Table of maximum zone-centre phonon frequency without LO shift, electronic permittivity, formation energy and density for crystals of space group Cm

Listed here are 12 crystals of space group Cm with their maximum zone-centre phonon frequency without LO shift, electronic permittivity, formation energy and density, all calculated with PBEsol using VASP.

```
crystal    max. phonon at Γ, no LO shift (cm⁻¹)  electronic relative permittivity  formation energy (eV/atom)  density (g/cm³)
KAgCl2                                    215.9                               2.8                      -1.094             2.84
Mg3CdTe4                                  274.6                               6.2                      -0.709             4.30
Mg4TeSe3                                  300.6                               5.0                      -1.106             3.44
Mg4Te3S                                   308.8                               5.4                      -0.937             3.51
GaAl3As4                                  359.3                              10.5                      -0.402             4.09
Al4As3P                                   404.2                               9.2                      -0.460             3.39
Al3GaP4                                   434.1                               8.9                      -0.530             2.80
Be5HgTe6                                  488.6                               8.6                      -0.286             5.87
Cs2BrClO6                                 914.4                               2.8                      -0.829             4.07
NbVO5                                     964.1                               5.8                      -2.533             4.10
Mg2TiSiO6                                 982.8                               3.5                      -2.913             3.38
KPH2SeO3                                 2295.6                               3.0                      -1.545             2.80
```

The mean electronic permittivity is 9.5 for the 3 crystals that contain aluminium and 4.8 for the remainder. There is a general tendency for a higher electronic permittivity to be accompanied by a higher formation energy. NbVO5 is an exception: its electronic permittivity is higher than that of Cs2BrClO6 (5.8 against 2.8), yet its formation energy is lower (-2.533 eV/atom against -0.829 eV/atom). The comparison of Mg2TiSiO6 with KAgCl2 gives a further exception. The electronic permittivity is 3.5 for Mg2TiSiO6 and 2.8 for KAgCl2, so Mg2TiSiO6 has the higher electronic permittivity, yet its formation energy of -2.913 eV/atom is lower than the value of -1.094 eV/atom for KAgCl2.